Values of effective electron mass, effective hole mass and band gap across crystals of three elements

The table below holds the effective electron mass, effective hole mass and band gap of 8 crystals of three elements, obtained from LDA calculations performed in GPAW 26.7.0.

```json
[
  {"crystal": "Ga3AlAs4", "structure": "I-42m", "electron mass (mₑ)": 0.1, "hole mass (mₑ)": 0.118, "band gap (eV)": 0.8},
  {"crystal": "In2SeS", "structure": "P-6m2", "electron mass (mₑ)": 0.1, "hole mass (mₑ)": 0.149, "band gap (eV)": 0.5},
  {"crystal": "NaMgAs", "structure": "P4/nmm", "electron mass (mₑ)": 0.1, "hole mass (mₑ)": 0.257, "band gap (eV)": 1.1},
  {"crystal": "SiSnC2", "structure": "P3m1", "electron mass (mₑ)": 0.3, "hole mass (mₑ)": 0.494, "band gap (eV)": 1.0},
  {"crystal": "HfNiGe", "structure": "half-Heusler", "electron mass (mₑ)": 0.6, "hole mass (mₑ)": 0.546, "band gap (eV)": 0.6},
  {"crystal": "Si7PbC8", "structure": "F-43m", "electron mass (mₑ)": 0.5, "hole mass (mₑ)": 0.728, "band gap (eV)": 1.5},
  {"crystal": "RbBiS2", "structure": "R-3m", "electron mass (mₑ)": 0.2, "hole mass (mₑ)": 0.744, "band gap (eV)": 1.3},
  {"crystal": "CsInO2", "structure": "P6_3/mmc", "electron mass (mₑ)": 0.3, "hole mass (mₑ)": 0.851, "band gap (eV)": 2.3}
]
```

Crystals with a larger effective hole mass tend to have a larger band gap as well. Compared with NaMgAs, HfNiGe has a larger effective hole mass, 0.546 mₑ against 0.257 mₑ, and nevertheless a smaller band gap, 0.6 eV against 1.1 eV. At the extremes of band gap lie CsInO2, with 2.3 eV, and In2SeS, with 0.5 eV.